Crystals of space group C2/m that contain selenium: shear modulus, Poisson's ratio and transverse speed of sound

Table 1 lists the shear modulus, Poisson's ratio and transverse speed of sound of 13 crystals of space group C2/m that contain selenium, calculated at the PBEsol level with VASP. The mean atomic mass is not a calculated quantity but follows directly from the chemical formula.

```
crystal      shear modulus (GPa)  mean atomic mass (u)  Poisson's ratio  transverse speed of sound (km/s)
Sr2PtSeO6                  30.55                  54.5           0.2952                             2.237
Mg5ZnSe6                   42.54                  55.1           0.2403                             3.045
Mg6Te4SeS                  36.32                  63.9           0.2304                             2.829
GeSn2Se4                   16.31                  89.4           0.3455                             1.668
GeSn2Te2Se2                13.15                 103.3           0.3766                             1.447
KHgSe                       9.15                 106.2           0.3426                             1.251
Sb4Te5Se                   23.50                 120.4           0.2398                             1.897
Pb2SeS                     31.23                 131.4           0.2672                             1.967
Tl2BiSbSe4                 23.47                 131.9           0.2719                             1.736
Pb4TeSeS2                  29.65                 137.4           0.2670                             1.913
BiTeSe                     13.34                 138.5           0.3035                             1.348
Pb4TeSe2S                  28.63                 143.3           0.2672                             1.863
Pb4Te2SeS                  28.60                 149.4           0.2608                             1.862
```

A higher Poisson's ratio mostly goes together with a lower transverse speed of sound. One departure from this trend involves Sr2PtSeO6 and Pb4Te2SeS: although the Poisson's ratio of Sr2PtSeO6 is higher (0.2952 versus 0.2608), its transverse speed of sound, 2.237 km/s, is higher than that of Pb4Te2SeS, 1.862 km/s. For Mg5ZnSe6 and Sb4Te5Se, the Poisson's ratio is nearly identical (0.2403, 0.2398), while the transverse speed of sound differs clearly (3.045 km/s, 1.897 km/s).

Whether each of these crystals can actually be made is not established by such calculations. Some are known only on paper.